The formation energy and density of states near the Fermi level given here for 21 crystals that contain niobium are results of r2SCAN calculations carried out with the unnamed plane-wave code. Values of the mean atomic mass derive from the formula rather than from the calculations.

| crystal | structure | mean atomic mass (u) | formation energy (eV/atom) | DOS within 0.2 eV of the Fermi level (states/eV per atom) |
|---|---|---|---|---|
| Nb5Cr4W | P4/mmm | 85.64 | 0.153 | 0.901 |
| Nb8Cr | I4/mmm | 88.36 | 0.068 | 1.347 |
| Nb3W | Fm-3m | 115.64 | -0.024 | 1.065 |
| NbWMo2 | P2/m | 117.16 | -0.068 | 0.430 |
| Nb2Pd | P4/nmm | 97.41 | -0.238 | 0.787 |
| NbGe2 | I4/mmm | 79.39 | -0.246 | 0.288 |
| Ta2NbP3 | P-3m1 | 91.29 | -0.563 | 0.590 |
| TaNb2VC4 | I-4m2 | 58.22 | -0.642 | 0.431 |
| Nb4C3 | R-3m | 58.24 | -0.675 | 0.377 |
| NbPt3 | P6_3/mmc | 169.54 | -0.703 | 0.578 |
| Ti5NbC3 | P31m | 40.92 | -0.727 | 0.788 |
| TiTa2NbC4 | I-4m2 | 68.84 | -0.851 | 0.305 |
| Nb2VCN2 | P-6m2 | 46.13 | -0.922 | 0.411 |
| Nb3VCN3 | P3m1 | 47.96 | -1.047 | 0.402 |
| TaNb2N3 | Immm | 68.13 | -1.080 | 0.443 |
| HfNb3C2N2 | P-6m2 | 63.66 | -1.103 | 0.315 |
| TaNb3N4 | P-6m2 | 64.46 | -1.297 | 0.170 |
| Zr2NbCN2 | P3m1 | 52.56 | -1.485 | 0.305 |
| ZrTiNbN3 | Imm2 | 45.67 | -1.651 | 0.377 |
| NbRuO4 | Cmmm | 43.00 | -2.037 | 0.355 |
| Sr2NbPbO6 | P4mm | 57.13 | -2.504 | 0.120 |

A formation energy of 0.153 eV/atom is calculated for Nb5Cr4W, the highest value in the table. The lowest, -2.504 eV/atom, belongs to Sr2NbPbO6. Crystals with a higher formation energy tend to have a higher density of states near the Fermi level as well.

NbGe2 does not follow this tendency. Compared with TaNb2N3, it has the higher formation energy (-0.246 eV/atom against -1.080 eV/atom), but the lower density of states near the Fermi level (0.288 states/eV per atom against 0.443 states/eV per atom). In addition, NbWMo2 deviates from the tendency when compared with Ti5NbC3. Its formation energy is higher (-0.068 eV/atom compared with -0.727 eV/atom), whereas its density of states near the Fermi level is lower than that of Ti5NbC3 (0.430 states/eV per atom compared with 0.788 states/eV per atom).